Here are 18 crystals of two elements. Their minimum direct gaps were calculated with PBE0@PBE in GPAW. Geometries come from an earlier relaxation with r2SCAN. The mean atomic mass is not a computed result, it follows from the formula.

| crystal | minimum direct gap (eV) | mean atomic mass (u) |
|---|---|---|
| CO2 (C222_1) | 10.21 | 15 |
| CaF2 (Pmc2_1) | 9.90 | 26 |
| NaN3 (R-3m) | 6.56 | 16 |
| ZrO2 (fluorite) | 6.42 | 41 |
| ZrO2 (P4_2/mnm) | 6.35 | 41 |
| NaBr (rock salt) | 6.11 | 51 |
| SnO2 (I-42d) | 4.68 | 50 |
| BaH2 (P6_3/mmc) | 4.40 | 46 |
| Cs2O (R-3m) | 3.57 | 94 |
| Zr3N4 (I-43d) | 3.56 | 47 |
| Lu2Se3 (Immm) | 3.41 | 117 |
| In2O3 (Pbcn) | 3.12 | 56 |
| ZnSe (P3m1) | 3.03 | 72 |
| CaSe2 (I4/mmm) | 2.09 | 66 |
| CdTe (wurtzite) | 2.09 | 120 |
| TaN (I4_1md) | 1.97 | 97 |
| SiGe5 (Imm2) | 1.77 | 65 |
| SiGe (Ama2) | 1.66 | 50 |

Where the minimum direct gap is larger, the mean atomic mass is mostly lower. Compare Lu2Se3 and SiGe: the minimum direct gap of Lu2Se3 is larger (3.41 eV against 1.66 eV), while its mean atomic mass is higher (117 u against 50 u).